## Crystals that contain iodine: elastic constant C13, elastic constant C33 and band gap

Listed below are 6 crystals that contain iodine with their elastic constant C13, elastic constant C33 and band gap, as calculated with PBEsol in GPAW.

| crystal | C13 (GPa) | C33 (GPa) | band gap (eV) |
|---|---|---|---|
| TaI4 (P4/mcc) | 0.1 | 79.50 | 0.000 |
| Li2HgI4 (P-42m) | 11.2 | 17.48 | 1.597 |
| RbSr2AsI2 (P-6m2) | 12.2 | 46.84 | 0.809 |
| BaNa2IN (P4/mmm) | 12.2 | 82.32 | 0.000 |
| LiAuI2 (R3m) | 16.7 | 28.28 | 0.577 |
| CuAuI2 (R3m) | 38.4 | 72.05 | 0.258 |

The table showed a tendency for crystals of larger band gap to have a lower elastic constant C33. Not every crystal followed this tendency. RbSr2AsI2, with a band gap of 0.809 eV, had a larger band gap than LiAuI2 (0.577 eV), yet its elastic constant C33 of 46.84 GPa was higher than the 28.28 GPa of LiAuI2.

Measured band gaps are usually larger than those obtained with PBEsol, and the values recorded here were read with this in mind.